For 15 crystals that contain magnesium, the maximum atomic spin moment and band gap on the k-point mesh listed here come from calculations with r2SCAN, carried out in VASP 6.6.1. These calculations started from structures already relaxed with PBE+U. A gap below 0.1 eV counts as zero.

```
crystal      structure  max. spin moment of an atom (μB)  gap on the k-point mesh (eV)
Rb4Mg3MnF12       R-3m                               4.6                           4.2
K4MgMn3F12       Im-3m                               4.6                           3.0
MgVAgO4           Pnma                               0.0                           2.4
Mg4Cr2O7          Cmce                               2.8                           2.2
MgGaCoO4          Imma                               0.0                           1.8
Mg3FeIrO6         R-3c                               4.0                           1.2
Mg2V2CoO8         Cmce                               2.7                           1.1
La2MgCrO6          P-1                               2.0                           0.2
Mg6CrNi3O12        R32                               2.8                           0.0
Li2MgCr3O8        R-3m                               2.1                           0.0
Mg3VGaO6            Cm                               1.9                           0.0
MgFeCo4O8        I-4m2                               3.6                           0.0
Rb4MgCo3F12      Im-3m                               2.8                           0.0
Mg2V3FeO8         C2/m                               4.0                           0.0
Ba4MgCr5O15       P2/m                               2.1                           0.0
```

Averaged over the 12 crystals that contain oxygen, the band gap on the k-point mesh comes to 0.7 eV. The remaining crystals average 2.4 eV. No consistent relation between the maximum atomic spin moment and the band gap on the k-point mesh emerges from these values.